**Calculated band gaps of crystals of space group I4/m**

The table below lists the band gaps of 8 crystals of space group I4/m, which I calculated with LDA (VWN) in FLEUR. The geometries used here come from an earlier relaxation with PBE, which is a different method. The mean atomic mass is taken from the formula, so it is not a calculated result like the rest of the table.

```
crystal    mean atomic mass (u)  band gap (eV)
Sr2MgWO6                     48           2.89
Sr2TiRuO6                    42           0.00
Zr4HfO10                     47           3.25
ZrTi4N5                      35           0.00
Sr2ZrSnO6                    48           3.75
Sr2ZrTiO6                    41           2.52
Ta4WC5                       97           0.00
MgCd2WO6                     53           1.59
```

I can make out no clear relation between band gap and mean atomic mass in this table. The 3 crystals that contain titanium have a mean band gap of 0.84 eV, the others one of 2.30 eV.